Below are 10 point defects in crystals that contain ruthenium. For each, substitution energy and density of states near the Fermi level were calculated with PBEsol, using VASP 6.6.1.

| crystal | crystal structure | defect | substitution energy (eV) | DOS within 0.4 eV of the Fermi level (states/eV per atom) |
|---|---|---|---|---|
| Co2NiRuSi8 | P4/mmm | Al-doped, cell of 24 atoms | 2.2 | 0.3 |
| IrRu5 | R32 | Cu-doped, cell of 24 atoms | 1.3 | 0.9 |
| Hf3Ru3As2P | P-6 | Sb-doped, cell of 27 atoms | 1.2 | 0.5 |
| Ru | hcp | Au-doped, cell of 36 atoms | 1.1 | 0.8 |
| Ti3CoCuRu | P4mm | V-doped, cell of 24 atoms | 1.0 | 1.0 |
| Rh2Ru5 | C2/m | Au-doped, cell of 35 atoms | 0.7 | 1.0 |
| LaAl2Ru2B | P4/mmm | Co-doped, cell of 24 atoms | 0.5 | 0.4 |
| Al3Ru2 | I4/mmm | Ge-doped, cell of 25 atoms | 0.3 | 0.3 |
| TaNb2Ru2W | P4mm | Hf-doped, cell of 24 atoms | −0.4 | 0.8 |
| Al4CuRu | I422 | Ni-doped, cell of 24 atoms | −0.8 | 0.5 |

In this table, the density of states near the Fermi level does not follow the substitution energy in any clear way.

Conditions: neutral defects, with atoms exchanged with the pure elements.